Included here are 16 point defects in crystals that contain magnesium, each with its defect formation energy and gap between filled and empty levels. The calculations were carried out in Quantum ESPRESSO 7.5 at the PBE level.

| crystal | crystal structure | defect | defect formation energy (eV) | gap between filled and empty levels (eV) |
|---|---|---|---|---|
| MgHgS2 | R3m | Mg-on-Hg antisite, cell of 28 atoms | −2.6 | 1.0 |
| MgZnO2 | R-3m | Mg-on-Zn antisite, cell of 28 atoms | −2.9 | 2.6 |
| MgCO3 | R-3c | C vacancy, cell of 39 atoms | 10.0 | 0.0 |
| Mg2SnPb3S6 | P3m1 | Mg vacancy (site 1 of 2), cell of 35 atoms | 2.7 | 0.5 |
| Mg2BeSeS2 | P3m1 | Se-on-S antisite (next to 3 Be and 1 Mg), cell of 24 atoms | 0.1 | 2.5 |
| Mg4MnO5 | R-3m | Mg vacancy (site 1 of 2), cell of 39 atoms | 3.4 | 0.1 |
| Mg2AlGa3O8 | Cm | Ga vacancy (4-fold site), cell of 27 atoms | 8.5 | 0.0 |
| BaSrMgWO6 | F-43m | Sr vacancy, cell of 39 atoms | 8.2 | 0.0 |
| NaMgAs | P4/nmm | As interstitial, −2.4% biaxial strain in the (001) plane, cell of 25 atoms | 2.0 | 0.0 |
| MgBe3O4 | Cm | Be vacancy (site 3 of 3), cell of 31 atoms | 7.6 | 0.6 |
| MgF2 | P4_2/mnm | H interstitial, cell of 25 atoms | 3.1 | 2.4 |
| Mg4NbAlO8 | I-4 | H interstitial, cell of 29 atoms | 1.5 | 0.0 |
| MgZn2CdS4 | P3m1 | Zn-on-Cd antisite, cell of 32 atoms | −0.4 | 1.8 |
| Mg2SiGeN4 | Pc | N vacancy (site 4 of 4), cell of 31 atoms | 3.9 | 0.3 |
| MgTi2O5 | Cmcm | Mg vacancy, cell of 47 atoms | 8.9 | 0.0 |
| MgZn4O5 | R3m | Zn vacancy (site 1 of 4), cell of 29 atoms | 5.4 | 0.0 |

The C vacancy in MgCO3 has the highest defect formation energy of all entries, at 10.0 eV. At the other end is the Mg-on-Zn antisite in MgZnO2, with −2.9 eV. On the whole, defect formation energy and gap between filled and empty levels move in opposite directions: where the defect formation energy is higher, the gap between filled and empty levels tends to be smaller. The trend does not hold for the Be vacancy in MgBe3O4 and the H interstitial in Mg4NbAlO8. Although the Be vacancy in MgBe3O4 has the higher defect formation energy of the two (7.6 eV versus 1.5 eV), its gap between filled and empty levels of 0.6 eV is larger than that of the H interstitial in Mg4NbAlO8 (0.0 eV). The N vacancy in Mg2SiGeN4 is a further exception: its defect formation energy of 3.9 eV is higher than the 2.0 eV of the As interstitial in NaMgAs, yet its gap between filled and empty levels of 0.3 eV is larger than that of the As interstitial in NaMgAs (0.0 eV). Splitting the table, the 4 crystals that contain sulfur average 0.0 eV in defect formation energy, and the remainder 5.0 eV.

The pure elements serve as the source and sink of exchanged atoms, and all defects are neutral.